In the following table, 15 crystals that contain tellurium are compared by their band gaps, as calculated with LDA in VASP 6.6.1. The crystal structures were relaxed beforehand with HSE06. No calculation is involved in the mean atomic mass, which is obtained from the formula of each crystal.

```
crystal,structure,band gap (eV),mean atomic mass (u)
MgTe,NiAs type,0.7,75.95
Pb2TeSe,C2/m,0.4,155.24
Zn2HgTe3,P1,0.0,119.02
Zn4BeTe2Se3,Imm2,1.0,76.26
Ag2SnTe2Se,Cmc2_1,0.0,111.44
Al3AgP2Te2,P-4m2,0.5,63.25
Al3AgAsPTe2,I2_12_12_1,0.6,68.74
Sr5TeSe4,I4/m,1.9,88.16
SnPb6Te7,R-3m,0.6,161.08
GaBiTeO6,P312,2.4,55.81
TeO2,P4_12_12,3.0,53.20
GaCdSbTe,R3m,0.0,107.87
Al2GaCd3Sb3Te3,Cm,0.4,100.75
AlCdSbTe,R3m,0.8,97.19
SnPb4TeSe4,R3m,0.2,139.10
```

There is a general tendency for the mean atomic mass to be lower when the band gap is larger. Against this tendency, the mean atomic mass of SnPb6Te7 is higher than that of GaCdSbTe, 161.08 u as opposed to 107.87 u, even though SnPb6Te7 has the larger band gap of the two (0.6 eV as opposed to 0.0 eV).

With LDA, calculated band gaps tend to fall below the measured values. From calculations alone, it cannot be told whether all of these crystals can be made, and a number of them exist only on paper.